I ran PET-OMat-S calculations in UPET 0.3.1 for 15 crystals that contain aluminium, and the table collects their transverse speed of sound, formation energy and bulk modulus. I took the mean atomic mass straight from the formula, not from the calculations.

| crystal | structure | transverse speed of sound (km/s) | formation energy (eV/atom) | mean atomic mass (u) | bulk modulus (GPa) |
|---|---|---|---|---|---|
| AlGa5As6 | R3 | 2.8 | -0.35 | 68.76 | 59.9 |
| TiAlCoNi | Pmmm | 3.0 | -0.51 | 48.12 | 154.7 |
| Al2NiCu4Ag | R3m | 2.0 | -0.15 | 59.34 | 132.8 |
| TiAlWC | P-3m1 | 3.6 | -0.41 | 67.67 | 158.9 |
| AlCoCu2 | R-3m | 2.6 | 0.06 | 53.25 | 138.6 |
| ScAl2GaN4 | Pm | 4.6 | -1.23 | 28.08 | 167.0 |
| Al4AsP3 | P3m1 | 4.1 | -0.58 | 34.47 | 77.2 |
| Al2InAsP2 | P3m1 | 3.2 | -0.42 | 50.94 | 67.4 |
| YAl2 | cubic Laves | 4.0 | -0.55 | 47.62 | 75.2 |
| YAl2InN4 | Pm | 3.6 | -1.01 | 39.21 | 137.9 |
| Zn2AlCo3 | I4/mmm | 3.3 | -0.18 | 55.76 | 161.8 |
| Al8Co3Ni4Rh | P4/mmm | 3.3 | -0.67 | 45.65 | 165.2 |
| AlGa4As5 | R3m | 2.9 | -0.36 | 68.05 | 60.7 |
| Al3GaB2P6 | P31m | 4.7 | -0.35 | 29.84 | 96.4 |
| Al4Co3Rh | Im-3m | 3.7 | -0.70 | 48.45 | 176.4 |

Transverse speed of sound ranges from 2.0 km/s for Al2NiCu4Ag up to 4.7 km/s for Al3GaB2P6. Sorting by transverse speed of sound puts the crystals roughly, but not exactly, in order of falling mean atomic mass. One case against the trend: for TiAlWC the transverse speed of sound is 3.6 km/s and the mean atomic mass is 67.67 u, for TiAlCoNi the transverse speed of sound is 3.0 km/s and the mean atomic mass is 48.12 u. The higher transverse speed of sound here comes with the higher mean atomic mass.